We calculated the minimum optical phonon frequency, formation energy, elastic constant C11 and elastic constant C33 of 10 crystals of three elements with PET-MAD-S 1.6+D3(BJ), running the calculations in UPET 0.3.1. The table gathers the results.

| crystal | min. optical phonon at Γ (cm⁻¹) | formation energy (eV/atom) | C11 (GPa) | C33 (GPa) |
|---|---|---|---|---|
| Si3Ge3N8 (R-3m) | 231.3 | −0.7081 | 602.0 | 662 |
| Si6SnC7 (R3m) | 84.6 | −0.1177 | 420.2 | 490 |
| YSc2N3 (P-3m1) | 152.4 | −2.1803 | 366.0 | 391 |
| WAsBr (P6_3mc) | 12.7 | −0.1764 | 158.8 | 48 |
| SiPbP2 (R3m) | 65.9 | 0.0084 | 94.6 | 30 |
| CaIn2Se4 (I-4) | 72.1 | −1.0934 | 68.6 | 17 |
| GeBiTe3 (P-31m) | 29.4 | −0.2239 | 57.9 | 28 |
| GaAsS4 (I-4) | 99.9 | −0.4381 | 44.2 | 48 |
| LiAsCl6 (R-3) | 88.7 | −0.9666 | 40.8 | 52 |
| YSbI6 (R3) | 37.6 | −1.2846 | 25.3 | 15 |

- Of all the crystals listed, Si3Ge3N8 has the highest minimum optical phonon frequency and WAsBr the lowest minimum optical phonon frequency, with 231.3 cm⁻¹ and 12.7 cm⁻¹.
- A crystal with a higher elastic constant C33 will, more often than not, also have a higher minimum optical phonon frequency.
- WAsBr and CaIn2Se4 run against this tendency. WAsBr has the higher elastic constant C33 of the two (48 GPa and 17 GPa), while its minimum optical phonon frequency is lower (12.7 cm⁻¹ and 72.1 cm⁻¹).
- Averaged over the 3 crystals that contain silicon, the minimum optical phonon frequency is 127.3 cm⁻¹, compared with 70.4 cm⁻¹ for the remaining crystals.